Calculated defect formation energy, outward shift of the neighbours and maximum shift of a host atom of tin vacancies in crystals that contain sulfur

The table lists defect formation energy, outward shift of the neighbours and maximum shift of a host atom for 8 tin vacancies in crystals that contain sulfur. All values were calculated with rev-vdW-DF2 in VASP.

| crystal | crystal structure | defect | defect formation energy (eV) | mean outward shift of neighbours (Å) | max. shift of a host atom (Å) |
|---|---|---|---|---|---|
| PtSnS4 | P-3m1 | Sn vacancy, cell of 23 atoms | 3.24 | -0.028 | 1.046 |
| SnSeS | P6_3mc | Sn vacancy, cell of 23 atoms | 2.81 | -0.037 | 1.109 |
| TaPtSnS6 | P3m1 | Sn vacancy, cell of 35 atoms | 3.04 | -0.055 | 1.103 |
| SnS2 | CdI2 type | Sn vacancy, cell of 26 atoms | 5.85 | -0.067 | 0.069 |
| PtSnSe3S | P3m1 | Sn vacancy, cell of 23 atoms | 3.67 | -0.070 | 0.193 |
| Sn2TeSe2S | Pm | Sn vacancy (next to 1 S, 3 Se and 2 Te), cell of 23 atoms | 2.06 | -0.147 | 1.254 |
| GeSn3Se4S4 | P-3m1 | Sn vacancy (next to 3 S and 3 Se), cell of 35 atoms | 1.96 | -0.239 | 2.783 |
| HfSnS4 | P3m1 | Sn vacancy, cell of 23 atoms | 3.57 | -0.259 | 1.305 |

The maximum shift of a host atom ranges from 0.069 Å for the Sn vacancy in SnS2 to 2.783 Å for the Sn vacancy in GeSn3Se4S4. Crystals with a larger maximum shift of a host atom mostly have a lower defect formation energy. The tendency does not hold for the Sn vacancy in HfSnS4 and the Sn vacancy in SnSeS. Here the Sn vacancy in HfSnS4 has the larger maximum shift of a host atom, 1.305 Å against 1.109 Å, but a higher defect formation energy, 3.57 eV against 2.81 eV. The defects are neutral. Their energies are for atoms exchanged with the pure elements.